**Bulk modulus, density and Young's modulus of crystals that contain yttrium**

The table lists bulk modulus, density and Young's modulus for 11 crystals that contain yttrium, all calculated with SevenNet-l3i5+D3(BJ) in SevenNet 0.13.0.

| crystal | structure | bulk modulus (GPa) | density (g/cm³) | Young's modulus (GPa) |
|---|---|---|---|---|
| LaYI6 | R3 | 11.34 | 4.82 | 13.86 |
| YTaBr4Cl4 | P2 | 12.34 | 3.94 | 13.34 |
| LaYI2O2 | Imma | 30.54 | 5.70 | 45.89 |
| YAgF4 | R-3m | 71.00 | 4.98 | 60.76 |
| GdY2N3 | P-3m1 | 161.88 | 7.08 | 259.83 |
| GdYSc2O6 | Pmn2_1 | 164.62 | 5.78 | 197.16 |
| Y6ScInN8 | C2/m | 168.59 | 6.02 | 254.32 |
| Y2AlN3 | Immm | 169.19 | 5.43 | 231.19 |
| Y4Hf3TiO14 | R-3m | 182.33 | 6.90 | 239.57 |
| Y2HfTiO7 | Imma | 186.11 | 6.28 | 239.77 |
| Y4HfTi3O14 | R-3m | 188.94 | 5.62 | 239.88 |

At the top of the range, GdY2N3 reaches a density of 7.08 g/cm³. At the bottom stands YTaBr4Cl4 with 3.94 g/cm³. Crystals with a higher density mostly have a higher Young's modulus as well, though not without exceptions. Compare LaYI2O2 with Y2AlN3: LaYI2O2 has the higher density, 5.70 g/cm³ against 5.43 g/cm³, and still its Young's modulus (45.89 GPa) is lower than that of Y2AlN3 (231.19 GPa). A clear contrast appears between LaYI2O2 and GdYSc2O6: nearly equal in density (5.70 g/cm³, 5.78 g/cm³), they differ in Young's modulus (45.89 GPa, 197.16 GPa).